Calculated minimum direct gaps of crystals of four elements

Calculations with LDA in FLEUR yield the minimum direct gaps of the 18 crystals of four elements in the table. The crystal structures had been relaxed beforehand with r2SCAN. The mean atomic mass is not a result of the calculations but follows from the formula.

| crystal | structure | minimum direct gap (eV) | mean atomic mass (u) |
|---|---|---|---|
| Sr2NbInO6 | Fm-3m | 3.7 | 47.9 |
| Ba2LaTaO6 | C2/m | 3.6 | 69.1 |
| LaLuAl2O6 | P4/mmm | 3.6 | 46.4 |
| Zr2HfTiO8 | I-42m | 3.6 | 44.7 |
| HfZn2SiO6 | P2_1/c | 3.3 | 43.3 |
| TiSnPb2O6 | R3m | 2.7 | 67.7 |
| Sr2HfTiO6 | P4/mmm | 2.5 | 49.8 |
| Ca2TiSnO6 | P4/mmm | 2.4 | 34.3 |
| Ba2ZrPbO6 | I4/m | 2.1 | 66.9 |
| ScAlCu2O4 | C2/m | 2.0 | 32.9 |
| TiGeSn2O8 | Cmm2 | 2.0 | 40.5 |
| HfSi2GeO8 | Pm | 1.9 | 36.3 |
| SiGeSn2O8 | Cmm2 | 1.5 | 38.8 |
| Zn2GeSnO6 | R3 | 1.5 | 41.8 |
| LaCuSeO | P4/nmm | 1.4 | 74.4 |
| GaInCu2O4 | P-3m1 | 1.0 | 47.0 |
| La2NiHgO6 | R-3 | 1.0 | 63.3 |
| AlGaIn2N4 | Pm | 0.7 | 47.8 |

In this table, the mean atomic mass and the minimum direct gap show no clear connection. Although the mean atomic mass of LaLuAl2O6 (46.4 u) is close to that of GaInCu2O4 (47.0 u), their minimum direct gap differs clearly: 3.6 eV against 1.0 eV. Some of these crystals exist only on paper, and calculations of this kind cannot show whether all of them can be made.